## Band gap on the k-point mesh and lattice parameter a of crystals of space group P-31c that contain oxygen

For 10 crystals of space group P-31c that contain oxygen, the table gives band gap on the k-point mesh and lattice parameter a as calculated with PBE+U in VASP 6.6.1. Zero stands for any gap under 0.1 eV.

```
crystal	gap on the k-point mesh (eV)	a (Å)
K2V2B2O7	2.58	5.206
Na2Fe2C2O7	0.36	5.009
LaCrSeO6	2.10	5.092
MgVAg5O6	0.13	5.611
Na5MnSbO6	0.24	5.878
SmCrTeO6	2.70	5.212
Li2Fe2B2O7	2.99	4.916
GdVWO6	1.99	5.239
ErCrTeO6	2.64	5.176
NdCrSO6	2.94	4.948
```

The band gap on the k-point mesh is largest for Li2Fe2B2O7 (2.99 eV) and smallest for MgVAg5O6 (0.13 eV). Crystals with a larger band gap on the k-point mesh mostly have a smaller lattice parameter a, though not without exceptions.

Against the trend, the lattice parameter a of SmCrTeO6 (5.212 Å) is larger than that of Na2Fe2C2O7 (5.009 Å), even though the band gap on the k-point mesh of SmCrTeO6 is larger, 2.70 eV against 0.36 eV. For the 4 crystals that contain chromium, the mean band gap on the k-point mesh comes to 2.60 eV. The other crystals give a mean of 1.38 eV.